Maximum atomic spin moment and density of states near the Fermi level for a set of sheets that contain selenium

The table lists the maximum atomic spin moment and density of states near the Fermi level of 10 sheets that contain selenium, calculated with PBE+D3(BJ) in VASP.

| crystal | form | max. spin moment of an atom (μB) | DOS within 0.2 eV of the Fermi level (states/eV per atom) |
|---|---|---|---|
| MnAlGaSe4 | 2 layers | 4.00 | 0.256 |
| VPt3Se8 | 2 layers | 1.49 | 0.344 |
| VAlTe2Se2 | single layer | 0.99 | 0.472 |
| VSn2Se4S2 | single layer | 1.20 | 0.512 |
| Mn4TeSe3 | 2 layers | 1.60 | 0.546 |
| V4Te2Se3S3 | single layer | 0.85 | 0.559 |
| VPt2Se6 | single layer | 1.26 | 0.585 |
| Fe4Te3Se | 2 layers | 1.99 | 0.621 |
| V4Te6SeS | single layer | 1.03 | 0.637 |
| ZrHfVSe6 | single layer | 1.76 | 0.646 |

No clear connection between the maximum atomic spin moment and the density of states near the Fermi level can be seen here.